For this report, 8 crystals of space group R-3m that contain tellurium were studied. Their Fermi velocity, lattice parameter a and formation energy, as calculated with LDA in CP2K, are shown in the table.

| crystal | mean Fermi velocity (×10⁵ m/s) | a (Å) | formation energy (eV/atom) |
|---|---|---|---|
| MgZnTe2 | 4.617 | 4.07 | -0.441 |
| Cd2TeSe | 4.968 | 4.07 | -0.339 |
| Zn2TeSe | 6.336 | 3.80 | -0.277 |
| ZnPbTe2 | 6.723 | 4.20 | -0.238 |
| ZnCdTe2 | 6.049 | 4.09 | -0.206 |
| ZnSnTe2 | 8.265 | 4.18 | -0.191 |
| ZnGeTe2 | 8.044 | 4.07 | -0.115 |
| CuBiTe2 | 7.530 | 4.15 | -0.030 |

There is a general tendency for the Fermi velocity and the formation energy to rise together, so a higher Fermi velocity usually comes with a higher formation energy. ZnSnTe2 and CuBiTe2 go against this tendency. ZnSnTe2 has the higher Fermi velocity of the two (8.265 ×10⁵ m/s against 7.530 ×10⁵ m/s), but its formation energy (-0.191 eV/atom) is lower than that of CuBiTe2 (-0.030 eV/atom).

The series ZnGeTe2 8.044 ×10⁵ m/s, ZnSnTe2 8.265 ×10⁵ m/s, ZnPbTe2 6.723 ×10⁵ m/s changes only one element, which moves down a group of the periodic table. The Fermi velocity does not change in a single direction along it. Looking at the Fermi velocity, the two ends of the range are ZnSnTe2 with 8.265 ×10⁵ m/s and MgZnTe2 with 4.617 ×10⁵ m/s.